Formation energy, maximum zone-centre phonon frequency without LO shift, volume per atom and density of crystals of space group P3m1

UPET 0.3.1 calculations at the PET-OMAD-S level were carried out for 17 crystals of space group P3m1, and the resulting formation energy, maximum zone-centre phonon frequency without LO shift, volume per atom and density are tabulated below.

| crystal | formation energy (eV/atom) | max. phonon at Γ, no LO shift (cm⁻¹) | volume per atom (Å³) | density (g/cm³) |
|---|---|---|---|---|
| WMoSi2C4 | 0.19 | 791.38 | 11.46 | 7.0 |
| Si4Sn5Pb7 | 0.31 | 291.65 | 33.18 | 6.7 |
| GaInSbN | 0.10 | 523.08 | 21.43 | 6.2 |
| InBN2 | 0.05 | 1131.76 | 10.47 | 6.1 |
| In2AuP3 | 0.00 | 313.57 | 23.61 | 6.1 |
| Cd3TeSeS | −0.49 | 262.12 | 28.87 | 5.5 |
| MgCu2Te3 | −0.19 | 284.52 | 27.13 | 5.4 |
| SrMgCuSb2 | −0.46 | 273.17 | 26.67 | 5.2 |
| Ga2SbP | −0.19 | 328.67 | 24.05 | 5.0 |
| Y2GaBN4 | −0.71 | 1145.56 | 13.34 | 4.9 |
| GaIn2P3 | −0.24 | 350.14 | 23.64 | 4.6 |
| GaBPN | −0.48 | 857.20 | 11.69 | 4.5 |
| InBiS2 | −0.12 | 307.89 | 37.15 | 4.3 |
| Mg2HgS3 | −1.00 | 359.71 | 23.43 | 4.1 |
| ZrSi4C5 | −0.11 | 878.39 | 11.45 | 3.8 |
| ScBN2 | −0.84 | 1040.65 | 9.96 | 3.5 |
| Al6Sb2P3N | −0.29 | 693.05 | 21.11 | 3.4 |

The highest density in the table is found for WMoSi2C4 (7.0 g/cm³), the lowest for Al6Sb2P3N (3.4 g/cm³). Where the formation energy is higher, the density is, as a rule, higher too.

This tendency is not followed by ZrSi4C5 and Cd3TeSeS. Although ZrSi4C5 has the higher formation energy (−0.11 eV/atom against −0.49 eV/atom), its density is lower (3.8 g/cm³ against 5.5 g/cm³). A further exception is given by InBiS2 and SrMgCuSb2. The formation energy of InBiS2 (−0.12 eV/atom) is higher than that of SrMgCuSb2 (−0.46 eV/atom), yet the density of InBiS2 (4.3 g/cm³) is lower than that of SrMgCuSb2 (5.2 g/cm³).